The formation energy, mean nearest-neighbour distance, lattice parameter c and maximum zone-centre phonon frequency without LO shift of crystals of space group P6_3mc that contain carbon

The table below lists the formation energy, mean nearest-neighbour distance, lattice parameter c and maximum zone-centre phonon frequency without LO shift of 9 crystals of space group P6_3mc that contain carbon, all of which I calculated with MACE-MPA-0+D3(BJ) in MACE 0.3.16.

| crystal | formation energy (eV/atom) | mean nearest-neighbour distance (Å) | c (Å) | max. phonon at Γ, no LO shift (cm⁻¹) |
|---|---|---|---|---|
| TiCO4 | −2.03 | 1.44 | 8.404 | 1051.03 |
| YAlCO | −1.77 | 2.00 | 10.463 | 677.14 |
| NbAlC2 | 0.20 | 2.02 | 10.531 | 523.08 |
| YGaCO | −1.44 | 2.05 | 10.676 | 498.59 |
| NbGaC2 | 0.41 | 2.03 | 10.843 | 485.98 |
| YScCO | −1.89 | 2.16 | 11.328 | 560.65 |
| YInCO | −1.21 | 2.24 | 11.455 | 452.21 |
| NbInC2 | 0.59 | 2.08 | 11.721 | 503.74 |
| NbTlC2 | 0.88 | 2.09 | 12.077 | 552.83 |

The lattice parameter c ranges from 8.404 Å for TiCO4 to 12.077 Å for NbTlC2. As far as I can see, the mean nearest-neighbour distance tends to be larger where the lattice parameter c is larger, with some exceptions. For NbInC2 and YScCO, the relation is reversed. The lattice parameter c of NbInC2 is larger (11.721 Å against 11.328 Å), but its mean nearest-neighbour distance is smaller (2.08 Å against 2.16 Å). The lattice parameter c increases steadily through the series YAlCO 10.463 Å, YGaCO 10.676 Å, YInCO 11.455 Å, in which one element is swapped for the next heavier one in the same group.